### Computed values of lattice parameter b and density for crystals of space group Imma that contain tin

The table lists the lattice parameter b and density of 6 crystals of space group Imma that contain tin, as calculated with PBEsol in CP2K.

| crystal | b (Å) | density (g/cm³) |
|---|---|---|
| Sn | 5.9402 | 6.906 |
| MoSnSe4 | 8.1473 | 5.706 |
| GeSnSe4 | 7.8110 | 5.582 |
| TiSnSe4 | 7.8322 | 5.355 |
| HfSnS4 | 7.3902 | 5.126 |
| TiSnS4 | 7.4566 | 3.773 |

Within this table, the lattice parameter b and the density appear to be unrelated. Among the crystals listed, 3 contain selenium. Their mean lattice parameter b is 7.9302 Å, compared with 6.9290 Å for the rest. Among these crystals, the lattice parameter b of MoSnSe4 is the largest, at 8.1473 Å. That of Sn is the smallest, at 5.9402 Å.